Here are 10 films with (110) faces that contain hafnium. Their density of states near the Fermi level and work function were calculated with PBE in SIESTA. Geometries come from an earlier relaxation with PBEsol.

<table>
<tr><th>crystal</th><th>crystal structure</th><th>film</th><th>DOS within 0.2 eV of the Fermi level (states/eV per atom)</th><th>work function (eV)</th></tr>
<tr><td>HfTiSi4(110)</td><td>F222</td><td>8.5 Å</td><td>0.6</td><td>3.8</td></tr>
<tr><td>HfTiCuRu(110)</td><td>P4mm</td><td>6.6 Å</td><td>0.9</td><td>3.8</td></tr>
<tr><td>HfTiSi2Ge2(110)</td><td>F222</td><td>8.6 Å</td><td>0.5</td><td>3.8</td></tr>
<tr><td>Hf2Au(110)</td><td>I4/mmm</td><td>11.3 Å</td><td>1.0</td><td>3.4</td></tr>
<tr><td>HfTaC2(110)</td><td>P4/mmm</td><td>9.0 Å</td><td>0.2</td><td>3.2</td></tr>
<tr><td>Hf(110)</td><td>fcc</td><td>18.7 Å</td><td>1.4</td><td>2.8</td></tr>
<tr><td>ZrHfCN(110)</td><td>P4/mmm</td><td>9.2 Å</td><td>0.2</td><td>2.7</td></tr>
<tr><td>Hf2CN(110)</td><td>P4/mmm</td><td>6.8 Å</td><td>0.2</td><td>2.7</td></tr>
<tr><td>CaHfZnIr(110)</td><td>F-43m</td><td>4.7 Å</td><td>1.0</td><td>2.1</td></tr>
<tr><td>Zr2HfN3(110)</td><td>I4/mmm</td><td>9.1 Å</td><td>0.4</td><td>1.9</td></tr>
</table>

The 3 crystals that contain titanium have a mean work function of 3.8 eV, the others 2.7 eV. Here the density of states near the Fermi level and the work function look unrelated.